# Table: c-axis lattice thermal conductivity at 300 K, minimum optical phonon frequency, basal-plane phonon-limited electron mobility at 300 K and c-axis phonon-limited hole mobility at 300 K of crystals of two elements

Calculated c-axis lattice thermal conductivity at 300 K, minimum optical phonon frequency, basal-plane phonon-limited electron mobility at 300 K and c-axis phonon-limited hole mobility at 300 K for 6 crystals of two elements are tabulated here. Method: r2SCAN+D3(BJ), program: VASP. For the mobility, the bands were fitted to HSE06 in VASP, and the electron–phonon couplings come from a GGA in Quantum ESPRESSO.

| crystal | structure | c-axis lattice thermal conductivity at 300 K (W/(m K)) | min. optical phonon at Γ (cm⁻¹) | basal-plane phonon-limited electron mobility at 300 K (cm²/(V s)) | c-axis phonon-limited hole mobility at 300 K (cm²/(V s)) |
|---|---|---|---|---|---|
| InSe | R3m | 1.61 | 40.49 | 864 | 297 |
| HfS2 | CdI2 type | 3.00 | 159.43 | 37 | 47 |
| HfSe2 | CdI2 type | 2.08 | 106.73 | 46 | 44 |
| MgTe | R-3m | 1.57 | 63.16 | 122 | 136 |
| WS2 | P6_3/mmc | 3.70 | 25.97 | 213 | 609 |
| BeTe | R-3m | 2.10 | 43.87 | 197 | 59 |

WS2 has the highest c-axis lattice thermal conductivity at 300 K (3.70 W/(m K)), MgTe the lowest (1.57 W/(m K)). Across these entries the minimum optical phonon frequency and the c-axis lattice thermal conductivity at 300 K vary without a clear pattern between them.